### Density of states near the Fermi level and work function of films that contain thorium

The table lists the density of states near the Fermi level and work function of 12 films that contain thorium. All values were calculated with PBEsol in VASP.

| crystal | film | DOS within 0.2 eV of the Fermi level (states/eV per atom) | work function (eV) |
|---|---|---|---|
| Th5In2Pb3(11-20) | 9 Å, In at the surface | 1.122 | 3.28 |
| Th3Cd4Hg2(11-20) | 7 Å, Cd at the surface | 1.063 | 3.99 |
| Th3HfNi4(100) | 14 Å, Hf at the surface | 1.021 | 3.35 |
| ThPb(11-20) | 9 Å, Pb at the surface | 0.850 | 3.31 |
| Th2Sn3Pb3(111) | 11 Å, Sn at the surface | 0.843 | 3.89 |
| ThSb(001) | 13 Å, Sb at the surface | 0.786 | 3.66 |
| Th2BiSb(001) | 13 Å, Bi at the surface | 0.764 | 3.78 |
| Th5Ni4Pd6Si10(100) | 10 Å, Ni at the surface | 0.716 | 3.98 |
| ThCd3(0001) | 10 Å, Cd at the surface | 0.675 | 3.59 |
| Th2Cd3Hg3(0001) | 10 Å, Hg at the surface | 0.653 | 3.58 |
| Th3Sc2Ge10(001) | 10 Å, Sc at the surface | 0.513 | 3.89 |
| Th3Zr2N5(001) | 13 Å, Zr at the surface | 0.426 | 2.95 |

The density of states near the Fermi level ranges from 0.426 states/eV per atom for Th3Zr2N5(001) to 1.122 states/eV per atom for Th5In2Pb3(11-20). The density of states near the Fermi level and the work function show no clear relation in this table.